**The lattice parameter a and minimum optical phonon frequency of crystals of the NiAs type**

In the following table you will find 13 crystals of the NiAs type together with their lattice parameter a and minimum optical phonon frequency. All of these numbers were calculated with r2SCAN in GPAW.

| crystal | a (Å) | min. optical phonon at Γ (cm⁻¹) |
|---|---|---|
| MoP | 3.233 | 166.71 |
| TiGe | 3.594 | 160.61 |
| NiSb | 3.924 | 131.33 |
| CuSn | 4.145 | 108.01 |
| SiGe | 3.751 | 105.27 |
| PdSn | 4.080 | 105.10 |
| TaGe | 3.081 | 102.49 |
| NiSe | 3.655 | 98.88 |
| AgSn | 4.379 | 69.98 |
| BaS | 4.452 | 50.49 |
| AuSn | 4.351 | 48.62 |
| PbTe | 4.534 | −30.36 |
| PbSe | 4.267 | −46.92 |

The largest lattice parameter a in the table belongs to PbTe, at 4.534 Å, and the smallest to TaGe, at 3.081 Å. As a tendency, the minimum optical phonon frequency falls as the lattice parameter a rises in this table. NiSb and TaGe go against this: with 3.924 Å against 3.081 Å, NiSb has the larger lattice parameter a, while its minimum optical phonon frequency (131.33 cm⁻¹) is higher than that of TaGe (102.49 cm⁻¹). The series CuSn 4.145 Å, AgSn 4.379 Å, AuSn 4.351 Å differs in a single element, taken from successive rows of one group, yet the lattice parameter a does not move steadily one way.

In the table below I list a negative frequency wherever the calculation gave an imaginary one. An imaginary frequency means that the structure is not stable in this form.